Films that contain aluminium: electron affinity, band gap and ionisation energy

Below are 16 films that contain aluminium. For each, electron affinity, band gap and ionisation energy were calculated with HSE06@PBE, using GPAW 26.7.0. Before these calculations, the structures had been relaxed with PBEsol.

| crystal | crystal structure | film | electron affinity (eV) | band gap (eV) | ionisation energy (eV) |
|---|---|---|---|---|---|
| Al5As2P3(110) | – | 10 Å, As at the surface | 4.42 | 1.48 | 5.91 |
| AlIn2P3(11-20) | P3m1 | 8.1 Å | 3.79 | 2.06 | 5.85 |
| Al2GaAs3(010) | Imm2 | 12.1 Å | 3.93 | 1.62 | 5.55 |
| Al2Ga3As5(010) | Cm | 4.0 Å | 3.42 | 2.36 | 5.78 |
| AlSb(11-20) | wurtzite | 6.5 Å | 4.31 | 1.03 | 5.33 |
| AlGaIn2As4(010) | Cm | 8.3 Å | 3.70 | 1.69 | 5.39 |
| Al2GaN3(11-20) | P3m1 | 9.4 Å | 3.07 | 3.51 | 6.59 |
| AlGa4As4P(010) | Cm | 6.0 Å | 4.68 | 0.86 | 5.54 |
| AlGaInAs3(100) | Imm2 | 10.3 Å | 4.04 | 1.26 | 5.31 |
| AlGaPN(010) | Cm | 5.2 Å | 3.60 | 2.02 | 5.62 |
| Al3AsP2(11-20) | P3m1 | 9.8 Å | 4.44 | 1.57 | 6.01 |
| AlAuAsBr(010) | Cc | 22.8 Å | 3.29 | 2.27 | 5.56 |
| Al5As4P(100) | I-4 | 13.4 Å | 4.22 | 0.74 | 4.97 |
| Al2GaP2N(010) | – | 12 Å, N at the surface | 3.72 | 1.50 | 5.22 |
| AlBN2(010) | Cm | 6.7 Å | 2.38 | 3.38 | 5.76 |
| Al2GaInP4(010) | Cm | 7.9 Å | 3.92 | 2.08 | 5.99 |

- Where the band gap is larger, the electron affinity is mostly smaller.
- Al3AsP2(11-20) and AlGaInAs3(100) break the trend. The band gap is larger for Al3AsP2(11-20) (1.57 eV) than for AlGaInAs3(100) (1.26 eV). The electron affinity is larger for Al3AsP2(11-20) (4.44 eV) than for AlGaInAs3(100) (4.04 eV).
- Al2GaN3(11-20) has the largest band gap in the table, 3.51 eV. The smallest band gap belongs to Al5As4P(100), with 0.74 eV.
- The mean band gap is 2.60 eV for the 4 crystals that contain nitrogen. It is 1.58 eV for the rest.